This page collects calculated values of shear modulus and bulk modulus for 9 crystals that contain titanium. All calculations were carried out in UPET with PET-OMat-S.

| crystal | structure | shear modulus (GPa) | bulk modulus (GPa) |
|---|---|---|---|
| Ti4HCl | P2/m | 40.0 | 103.1 |
| TiAlCoAg | Pmmm | 46.2 | 132.8 |
| Ti3TlN | Pm-3m | 36.9 | 137.1 |
| TiNi2IrSi8 | Cmmm | 60.6 | 139.5 |
| TiMn2Co4Sb | P4/nmm | 81.0 | 151.3 |
| TiIrSi2 | Pmmm | 33.5 | 175.9 |
| TiTa2VO8 | Imm2 | 85.2 | 194.5 |
| TiTaO4 | P-42_1m | 90.2 | 205.4 |
| TiVMnRu | P4mm | 98.5 | 209.9 |

Of all entries, TiVMnRu shows the highest bulk modulus (209.9 GPa). At the other end stands Ti4HCl, with 103.1 GPa. Taken as a whole, the entries with a higher shear modulus also show a higher bulk modulus in most cases. One departure concerns TiAlCoAg and TiIrSi2. The shear modulus is 46.2 GPa for TiAlCoAg and 33.5 GPa for TiIrSi2, while the bulk modulus is 132.8 GPa and 175.9 GPa respectively, so the bulk modulus of TiAlCoAg is lower despite the higher shear modulus.